### Crystals of four elements, calculated volume per atom and elastic constant C13

Calculated values (PBEsol, the unnamed code) of the volume per atom and elastic constant C13 are listed for 14 crystals of four elements.

| crystal | volume per atom (Å³) | C13 (GPa) |
|---|---|---|
| Mg2TiSnO6 (R3) | 10.8 | 86.35 |
| YAlInN3 (P3m1) | 11.7 | 98.29 |
| Nb2W2CN (P4mm) | 12.5 | 204.81 |
| HfTaV2Ge2 (P4mm) | 15.4 | 109.41 |
| Ti3Ta3SiGe2 (P-62m) | 15.8 | 140.38 |
| Ba3In2O5F2 (I4/mmm) | 16.5 | 64.81 |
| Si3Ge2SnC2 (P3m1) | 16.8 | 52.62 |
| Cu2SiSnP4 (I-4) | 19.0 | 79.87 |
| Al3GaInP5 (R3m) | 21.3 | 44.11 |
| AlGaInP3 (P6_3mc) | 21.9 | 39.47 |
| Al4CdAs4Se (R3m) | 23.7 | 38.67 |
| BeCu2GeTe4 (I-4) | 25.0 | 45.64 |
| KNaAl2Te4 (I422) | 29.6 | 10.15 |
| Cs4HfGeCl12 (R-3m) | 30.2 | 6.40 |

The elastic constant C13 is highest for Nb2W2CN (204.81 GPa) and lowest for Cs4HfGeCl12 (6.40 GPa). The elastic constant C13 tends to be lower where the volume per atom is larger. This does not hold for Ti3Ta3SiGe2 and Mg2TiSnO6. The volume per atom of Ti3Ta3SiGe2, 15.8 Å³, exceeds the 10.8 Å³ of Mg2TiSnO6, but the elastic constant C13 of Ti3Ta3SiGe2 is higher: 140.38 GPa against 86.35 GPa.